## Crystals of two elements, calculated volume per atom and density of states near the Fermi level

We calculated volume per atom and density of states near the Fermi level for 11 crystals of two elements with PBEsol. VASP was used for all runs. The results are listed below.

<table>
<tr><th>crystal</th><th>structure</th><th>volume per atom (Å³)</th><th>DOS within 0.2 eV of the Fermi level (states/eV per atom)</th></tr>
<tr><td>V3Pb</td><td>Pm-3n</td><td>15.2</td><td>1.4</td></tr>
<tr><td>Fe7Co</td><td>P-6m2</td><td>9.8</td><td>1.3</td></tr>
<tr><td>Ni3Ru4</td><td>I4/mmm</td><td>12.2</td><td>1.3</td></tr>
<tr><td>EuB6</td><td>Pm-3m</td><td>10.0</td><td>0.9</td></tr>
<tr><td>Cu5Ir3</td><td>Cmm2</td><td>12.6</td><td>0.7</td></tr>
<tr><td>WMo6</td><td>R-3</td><td>15.4</td><td>0.6</td></tr>
<tr><td>VSi3</td><td>Pm-3n</td><td>13.1</td><td>0.6</td></tr>
<tr><td>SnPb</td><td>P3m1</td><td>30.9</td><td>0.5</td></tr>
<tr><td>InAg</td><td>CsCl type</td><td>20.1</td><td>0.4</td></tr>
<tr><td>MgAg6</td><td>I4/mmm</td><td>16.9</td><td>0.3</td></tr>
<tr><td>HfSi</td><td>rock salt</td><td>18.6</td><td>0.3</td></tr>
</table>

With 15.2 Å³ and 15.4 Å³, the volumes per atom of V3Pb and WMo6 nearly match. Their densities of states near the Fermi level, 1.4 states/eV per atom and 0.6 states/eV per atom, do not. Crystals with a larger volume per atom mostly have a lower density of states near the Fermi level. Compare V3Pb with EuB6. The volume per atom is 15.2 Å³ for V3Pb and 10.0 Å³ for EuB6. The density of states near the Fermi level is 1.4 states/eV per atom for V3Pb and 0.9 states/eV per atom for EuB6, so V3Pb has the higher density of states near the Fermi level despite its larger volume per atom.